Calculated volume per atom and density of crystals of space group P-3m1

We calculated the volume per atom and density for 13 crystals of space group P-3m1 and collected the results in the table below. The method was PET-OMat-S, and the program was UPET 0.3.1.

| crystal | volume per atom (Å³) | density (g/cm³) |
|---|---|---|
| Sc2InN3 | 12.02 | 5.7 |
| Ga2PN | 13.57 | 5.6 |
| V7WN8 | 8.95 | 7.6 |
| ScAl2GaO6 | 10.26 | 4.3 |
| YInN2 | 13.89 | 6.9 |
| Zr2InTe3 | 28.88 | 6.5 |
| Ag2Pb3 | 27.65 | 10.1 |
| Al3Fe2Ni | 11.77 | 5.9 |
| La2Se3 | 30.50 | 5.6 |
| Sc2O3 | 11.27 | 4.1 |
| ZrMo5N6 | 10.43 | 8.7 |
| Ba2MnCoO6 | 14.01 | 5.7 |
| MgCd2O3 | 12.32 | 6.7 |

We also compared the density with the volume per atom, but in this table the two showed no clear relation. To get the density, we divided the mean atomic mass in u by the volume per atom in Å³ and multiplied the result by 1.6605, which gave the density in g/cm³.

With a density of 5.6 g/cm³, La2Se3 was almost level with Ba2MnCoO6 at 5.7 g/cm³. The volume per atom, however, was 30.50 Å³ for La2Se3 and 14.01 Å³ for Ba2MnCoO6. We split the table into two groups. The 3 crystals that contain scandium had a mean density of 4.7 g/cm³, and the rest had a mean of 6.9 g/cm³. Looking down the density column, we found the largest value for Ag2Pb3 (10.1 g/cm³) and the smallest for Sc2O3 (4.1 g/cm³).